A table of work function and density of states near the Fermi level for films with (100) faces that contain silicon

The table lists work function and density of states near the Fermi level for 12 films with (100) faces that contain silicon. All values were obtained from vdW-DF-cx calculations in SIESTA 5.4.2. Prior to these calculations, the geometries were relaxed using PBEsol.

\begin{tabular}{lrrrr}
\hline
crystal & crystal structure & film & work function (eV) & DOS within 0.2 eV of the Fermi level (states/eV per atom) \\
\hline
PtSi(100) & Pnma & 11.2 Å & 5.0 & 0.273 \\
BaSrSi4(100) & I-4m2 & 6.7 Å & 2.8 & 0.404 \\
BaCa2Si3(100) & – & 7 Å, Ca at the surface & 2.8 & 0.565 \\
HfTiSi2(100) & Pmn2\_1 & 7.4 Å & 3.6 & 0.582 \\
TiTaSi4(100) & Amm2 & 5.3 Å & 4.5 & 0.617 \\
VReSi4(100) & – & 8 Å, Si at the surface & 4.5 & 0.657 \\
Hf2Si(100) & – & 10 Å, Hf at the surface & 2.6 & 0.666 \\
VGa2ReSi2(100) & – & 8 Å, Ga at the surface & 3.5 & 0.748 \\
BaSi(100) & – & 7 Å, Ba at the surface & 2.0 & 0.756 \\
Hf4Nb2Si3(100) & – & 10 Å, Nb at the surface & 3.4 & 0.944 \\
ZrCo2Si2(100) & I4/mmm & 5.6 Å & 4.3 & 1.003 \\
BaLa2Si3(100) & – & 7 Å, La at the surface & 3.0 & 1.134 \\
\hline
\end{tabular}

In this set, density of states near the Fermi level and work function appear unrelated. The largest work function in the table belongs to PtSi(100) (5.0 eV), the smallest to BaSi(100) (2.0 eV).